The table below lists the mean nearest-neighbour distance and maximum zone-centre phonon frequency without LO shift of 16 crystals that contain zinc, calculated with r2SCAN in the unnamed plane-wave code.

| crystal | structure | mean nearest-neighbour distance (Å) | max. phonon at Γ, no LO shift (cm⁻¹) |
|---|---|---|---|
| SrZnSn2O6 | P4/mmm | 2.163 | 863.48 |
| Ca2ZnN2 | I4/mmm | 2.049 | 688.48 |
| TiZnF6 | R-3 | 1.890 | 655.78 |
| Zn3CdSO3 | Pm | 2.029 | 546.14 |
| Mg2Zn2TeS3 | P3m1 | 2.433 | 402.20 |
| CaMg2ZnCd2S6 | Cm | 2.448 | 368.22 |
| ZnTlF3 | cubic perovskite | 2.231 | 358.65 |
| Zn3HgS4 | Pm | 2.356 | 340.30 |
| Zn2CdS3 | Imm2 | 2.365 | 325.80 |
| ZnHgSeS | P3m1 | 2.460 | 313.74 |
| ScZnAsSe | R3m | 2.493 | 274.39 |
| ZnSnAs2 | P-4m2 | 2.502 | 234.21 |
| ZnSe | wurtzite | 2.454 | 213.53 |
| ZnCd3Te4 | P3m1 | 2.768 | 179.44 |
| HgZnTe2 | P3m1 | 2.704 | 168.75 |
| ZnCd2Ag | Heusler | 2.873 | 128.49 |

In most cases, the crystals with the higher maximum zone-centre phonon frequency without LO shift showed the smaller mean nearest-neighbour distance. An exception to this was found in SrZnSn2O6 compared with TiZnF6: 863.48 cm⁻¹ against 655.78 cm⁻¹ for the maximum zone-centre phonon frequency without LO shift, which is higher for SrZnSn2O6, but 2.163 Å against 1.890 Å for the mean nearest-neighbour distance, which is larger for SrZnSn2O6. The trend also failed for Mg2Zn2TeS3 and ZnTlF3. Although Mg2Zn2TeS3 had a higher maximum zone-centre phonon frequency without LO shift than ZnTlF3 (402.20 cm⁻¹ vs. 358.65 cm⁻¹), the mean nearest-neighbour distance of Mg2Zn2TeS3 (2.433 Å) was larger than that of ZnTlF3 (2.231 Å).